## Crystals that contain selenium: formation energy and volume per atom

Here are 10 crystals that contain selenium, each with its formation energy and volume per atom. The numbers come from calculations with PET-OMAD-S, run in UPET 0.3.1.

```
crystal        structure  formation energy (eV/atom)  volume per atom (Å³)
Ga2In2Te3Se         Fmm2                      -0.311                  27.6
ZrHfSe4           P2_1/c                      -1.204                  24.5
LiAuSe            P4/mmm                      -0.315                  21.8
NbAg3Se4            Ima2                      -0.187                  24.6
Mg2Zn3SnSe3S3       P31m                      -0.755                  23.6
CaY2Se4           spinel                      -1.875                  29.7
Cd5Se2S3           I-4m2                      -0.602                  26.0
HgPb3Se4             R3m                      -0.274                  35.1
LiInSe2            I-42d                      -0.839                  25.8
Pd4TeSe7            P3m1                      -0.327                  19.7
```

There is no clear link between the volume per atom and the formation energy in these crystals.